## Calculated formation energy and effective hole mass of crystals of space group R3m

For 15 crystals of space group R3m, the formation energy and effective hole mass were calculated with PBEsol. The calculations were run in VASP 6.6.1, and the results are collected in the table.

```
crystal          formation energy (eV/atom)  hole mass (mₑ)
NaAsBrN                               -0.24            0.60
AlGa4As5                              -0.34            0.10
AlGa3As3P                             -0.36            0.14
AlGa3AsP3                             -0.41            0.23
AlGa4P5                               -0.44            0.23
Cd3PbSe4                              -0.47            0.72
LiAsSe2                               -0.52            0.44
Cd7Se3S4                              -0.59            0.27
Zn4HgSe2S3                            -0.61            0.32
MgZn4Hg3S8                            -0.62            0.28
AlGa4N5                               -0.79            0.45
Sc3GaIn3N7                            -0.83            0.46
Cs4NaLiGa2Cl12                        -1.70            1.77
Cs3RbLi2In2Cl12                       -1.71            1.55
BaSrTi2O6                             -3.27            1.31
```

Among the listed crystals, the effective hole mass is largest for Cs4NaLiGa2Cl12, at 1.77 mₑ, and smallest for AlGa4As5, at 0.10 mₑ. A tendency can be seen for the effective hole mass to be smaller in crystals whose formation energy is higher.

An exception is found for NaAsBrN and Cd7Se3S4: the formation energy of NaAsBrN is higher (-0.24 eV/atom against -0.59 eV/atom), yet its effective hole mass is larger (0.60 mₑ against 0.27 mₑ). The mean effective hole mass is 1.25 mₑ for the 3 crystals that contain lithium and 0.43 mₑ for all others.